Computed values of mean nearest-neighbour distance and elastic constant C11 for crystals of space group P3m1 that contain selenium

Calculated values of mean nearest-neighbour distance and elastic constant C11 are given below for 9 crystals of space group P3m1 that contain selenium. All were obtained with PBE using VASP.

| crystal | mean nearest-neighbour distance (Å) | C11 (GPa) |
|---|---|---|
| MgHg2Te2Se | 2.7450 | 56.6 |
| Hg4Te2SeS | 2.7319 | 54.2 |
| Cd4Te2SeS | 2.7093 | 59.9 |
| ZnCd3Te2Se2 | 2.6891 | 56.4 |
| Cd3HgSeS3 | 2.5885 | 73.2 |
| MgCd3SeS3 | 2.5462 | 75.6 |
| ZnCdSe2 | 2.5376 | 72.9 |
| Zn4Te2SeS | 2.4900 | 82.7 |
| MgZnSeS | 2.4540 | 83.4 |

Where the mean nearest-neighbour distance is larger, the elastic constant C11 is, as a rule, lower. This tendency is not followed by MgHg2Te2Se and Hg4Te2SeS. Although MgHg2Te2Se has the larger mean nearest-neighbour distance (2.7450 Å against 2.7319 Å), its elastic constant C11 is higher (56.6 GPa against 54.2 GPa). The elastic constant C11 ranges from 54.2 GPa for Hg4Te2SeS to 83.4 GPa for MgZnSeS. A mean elastic constant C11 of 62.0 GPa is found for the 5 crystals that contain tellurium, compared with 76.3 GPa for the remainder. The series Zn4Te2SeS 82.7 GPa, Cd4Te2SeS 59.9 GPa, Hg4Te2SeS 54.2 GPa differs only in one element, taken successively further down its group. The elastic constant C11 decreases at every step.